**Calculation of distance to the site's neighbours, change in volume per atom and substitution energy for aluminium-doped crystals that contain germanium**

The distance to the site's neighbours, change in volume per atom and substitution energy of 9 aluminium-doped crystals that contain germanium have been calculated with LDA, using GPAW 26.7.0. The results are collected in the following table.

| crystal | crystal structure | defect | mean distance to neighbours (Å) | change in volume (%) | substitution energy (eV) |
|---|---|---|---|---|---|
| Ge3C | R3m | Al-doped, cell of 28 atoms | 2.1374 | -1.171 | -1.7 |
| Si3Ge3N8 | R3 | Al-doped, cell of 28 atoms | 1.8370 | 0.139 | -1.2 |
| Si6Ge5C | Cm | Al-doped, cell of 36 atoms | 2.3913 | 0.415 | 0.3 |
| Si7Ge | R3m | Al-doped, cell of 32 atoms | 2.4017 | 0.452 | 0.8 |
| Si3Ge | P3m1 | Al-doped, cell of 36 atoms | 2.4187 | 0.612 | 0.6 |
| Si9Ge | R3m | Al-doped, cell of 40 atoms | 2.4107 | 0.634 | 0.9 |
| Si4Ge5Sn | I-4 | Al-doped, cell of 30 atoms | 2.4436 | 0.738 | 0.4 |
| Y2Ti2SiGe | P4mm | Al-doped, cell of 24 atoms | 2.8733 | 0.838 | 1.8 |
| Si2Ge | P3m1 | Al-doped, cell of 24 atoms | 2.4164 | 1.099 | 0.8 |

Of all entries, Al-doped Si2Ge has the largest change in volume per atom, at 1.099 %, while Al-doped Ge3C has the smallest, at -1.171 %. Where the distance to the site's neighbours is larger, the change in volume per atom is mostly larger too. Against the trend, a larger distance to the site's neighbours is found for Al-doped Si4Ge5Sn than for Al-doped Si2Ge (2.4436 Å and 2.4164 Å), whereas the change in volume per atom of Al-doped Si4Ge5Sn is smaller: 0.738 %, compared with 1.099 %. The defects are taken as neutral, and their energies refer to atoms exchanged with the pure elements.